## Calculated elastic constant C11 and maximum zone-centre phonon frequency without LO shift of crystals of three elements

In the following table, 14 crystals of three elements are compared by their elastic constant C11 and maximum zone-centre phonon frequency without LO shift, as calculated with PBE in VASP 6.6.1.

| crystal | structure | C11 (GPa) | max. phonon at Γ, no LO shift (cm⁻¹) |
|---|---|---|---|
| ZrGeO4 | I-4m2 | 280.86 | 691 |
| TiVC2 | P4/mmm | 534.06 | 672 |
| CaTaO3 | cubic perovskite | 394.36 | 649 |
| Nb2BP | P6_3/mmc | 335.99 | 610 |
| SrHfO3 | cubic perovskite | 341.13 | 567 |
| Al3As2N | I-4m2 | 169.79 | 481 |
| Si6GeSn | P-42m | 129.19 | 458 |
| AlAuSe2 | P6_3/mmc | 78.87 | 372 |
| Zn2PbN2 | P-3m1 | 187.63 | 347 |
| Al4Sb3As | P3m1 | 94.93 | 342 |
| V6NiCu | Pm-3 | 354.86 | 320 |
| Mg4Te3S | P-4m2 | 61.83 | 306 |
| In4As3P | P-43m | 74.35 | 279 |
| Sn2TeSe | R-3m | 80.16 | 122 |

Of the crystals listed, ZrGeO4 has the highest maximum zone-centre phonon frequency without LO shift, at 691 cm⁻¹, and Sn2TeSe has the lowest, at 122 cm⁻¹. As a rule, though with some exceptions, the maximum zone-centre phonon frequency without LO shift is higher for crystals whose elastic constant C11 is higher. Against this tendency, the maximum zone-centre phonon frequency without LO shift of V6NiCu is lower than that of Al3As2N, 320 cm⁻¹ as opposed to 481 cm⁻¹, even though V6NiCu has the higher elastic constant C11 of the two (354.86 GPa as opposed to 169.79 GPa).